Data brief: formation energy and mean nearest-neighbour distance of crystals that contain aluminium

Each row is one of 14 crystals that contain aluminium. The columns give formation energy and mean nearest-neighbour distance. Every value was calculated with PBE, using VASP.

| crystal | formation energy (eV/atom) | mean nearest-neighbour distance (Å) |
|---|---|---|
| Ca6AlAu (C2/m) | -0.204 | 3.141 |
| Zr2HfAl3Ni3 (Amm2) | -0.656 | 2.577 |
| Al3GaSb2P2 (R3m) | -0.272 | 2.483 |
| Li3Al2Pd3 (Pmm2) | -0.512 | 2.641 |
| TiAl2Co4W (P4/mmm) | -0.338 | 2.538 |
| Ti3Al2Ga (P2/m) | -0.429 | 2.805 |
| AlIn3Ni2Cu2 (I4mm) | -0.069 | 2.657 |
| LaZn2AlAs (P4/nmm) | -0.464 | 2.696 |
| Al8Te3Se2S3 (P4mm) | -0.196 | 2.683 |
| La2AlPtPb2 (Imm2) | -0.549 | 2.917 |
| AlSb2P3 (P-6m2) | 0.131 | 2.574 |
| AlGa4InAs6 (C222) | -0.343 | 2.503 |
| NbAlO4 (C2/m) | -2.874 | 1.874 |
| Al2AgPd (Heusler) | -0.442 | 2.714 |

At the top of the mean nearest-neighbour distance range is Ca6AlAu, with 3.141 Å. At the bottom is NbAlO4, with 1.874 Å. Knowing the formation energy of a crystal here says little about its mean nearest-neighbour distance.

Not all of these crystals are known to be makeable. The calculations do not settle this. Some exist only on paper.